**Computed mean nearest-neighbour distance, formation energy and density for a set of crystals of space group P4/mmm that contain tungsten**

For 12 crystals of space group P4/mmm that contain tungsten, the mean nearest-neighbour distance, formation energy and density were calculated with PBE, using VASP. The results are gathered in the table below.

\begin{tabular}{lrrr}
\hline
crystal & mean nearest-neighbour distance (Å) & formation energy (eV/atom) & density (g/cm³) \\
\hline
WSeO6 & 1.8816 & -0.999 & 5.5 \\
TiAl2W & 2.7625 & -0.146 & 7.5 \\
MnAl2W & 2.7345 & -0.068 & 8.4 \\
TiAl2Co4W & 2.5384 & -0.338 & 8.5 \\
Al5AuW2 & 2.7513 & -0.066 & 9.3 \\
Nb3Co12W & 2.5368 & -0.152 & 10.2 \\
TaCo6W & 2.5320 & -0.153 & 12.6 \\
Ti2TaAlW4 & 2.7565 & 0.086 & 13.3 \\
NbW3C4 & 2.1897 & 0.019 & 13.5 \\
TaAlW4Mo2 & 2.7531 & 0.058 & 14.6 \\
Ta2CuW & 2.7598 & 0.045 & 15.6 \\
PdPtW6 & 2.8159 & 0.097 & 18.4 \\
\hline
\end{tabular}

Crystals with a higher density tend to have a higher formation energy as well. TaCo6W and MnAl2W are one example that goes against this tendency. TaCo6W has the higher density (12.6 g/cm³ against 8.4 g/cm³), but its formation energy is lower: −0.153 eV/atom against −0.068 eV/atom. A further exception is TiAl2Co4W compared with TiAl2W: its density is higher (8.5 g/cm³ against 7.5 g/cm³), yet its formation energy is lower (−0.338 eV/atom against −0.146 eV/atom). The density ranges from 5.5 g/cm³ for WSeO6 to 18.4 g/cm³ for PdPtW6.